# Computed maximum gap near the Fermi level and distance to the site's neighbours across point defects in crystals that contain silicon

Collected here are the maximum gap near the Fermi level and distance to the site's neighbours of 8 point defects in crystals that contain silicon, as obtained from PBEsol calculations in VASP.

```
crystal   crystal structure                      defect  max. gap near the Fermi level (eV)  mean distance to neighbours (Å)
Si11Ge                P-4m2                     4.55% B                                0.26                           2.0648
SiGeSnN4                 Pm  Bi-doped, cell of 28 atoms                                0.51                           2.1707
SiC                     R3m                       20% N                                0.98                           1.8718
Si5GeN8                  Pm                      20% Al                                3.78                           1.8215
SiGe3O8                Pmmm  Sb-doped, cell of 48 atoms                                1.65                           1.9813
Si9Ge                   R3m  Ga-doped, cell of 40 atoms                                0.27                           2.4068
SiO2                 rutile                     6.25% F                                4.22                           1.9692
Si3N4                 I-43d   O-doped, cell of 28 atoms                                3.66                           1.8215
```

Where the maximum gap near the Fermi level is larger, the distance to the site's neighbours is mostly smaller. Compared with O-doped Si3N4, SiO2 with 6.25% F has the larger maximum gap near the Fermi level (4.22 eV against 3.66 eV). Even so, its distance to the site's neighbours is larger: 1.9692 Å against 1.8215 Å. A mean distance to the site's neighbours of 2.0890 Å is found for the 5 crystals that contain germanium, compared with 1.8875 Å for the others.